**Calculated maximum zone-centre phonon frequency without LO shift and density of states near the Fermi level for crystals that contain iridium**

Here we compare 9 crystals that contain iridium. We calculate their maximum zone-centre phonon frequency without LO shift and density of states near the Fermi level with rev-vdW-DF2, using CP2K.

\begin{tabular}{lrrr}
\hline
crystal & structure & max. phonon at Γ, no LO shift (cm⁻¹) & DOS within 0.2 eV of the Fermi level (states/eV per atom) \\
\hline
Ir3Pb & Cu3Au type & 162 & 1.5 \\
GaIr3 & Cu3Au type & 195 & 1.2 \\
InIr3 & Cu3Au type & 202 & 1.1 \\
AlIr3 & Cu3Au type & 256 & 1.0 \\
IrSe2 & rutile & 274 & 1.2 \\
LaIrP & I4\_1md & 325 & 0.6 \\
Li2ZnIr & F-43m & 425 & 0.3 \\
IrS2 & rutile & 477 & 0.9 \\
IrO2 & rutile & 745 & 0.5 \\
\hline
\end{tabular}

The maximum zone-centre phonon frequency without LO shift is highest for IrO2 and lowest for Ir3Pb: 745 cm⁻¹ against 162 cm⁻¹. Where the maximum zone-centre phonon frequency without LO shift is higher, the density of states near the Fermi level tends to be lower.

The tendency fails for IrSe2 against InIr3: the maximum zone-centre phonon frequency without LO shift of IrSe2 is higher (274 cm⁻¹ versus 202 cm⁻¹), and still its density of states near the Fermi level is higher (1.2 states/eV per atom versus 1.1 states/eV per atom). No steady trend in the maximum zone-centre phonon frequency without LO shift appears down the group: AlIr3 256 cm⁻¹, GaIr3 195 cm⁻¹, InIr3 202 cm⁻¹.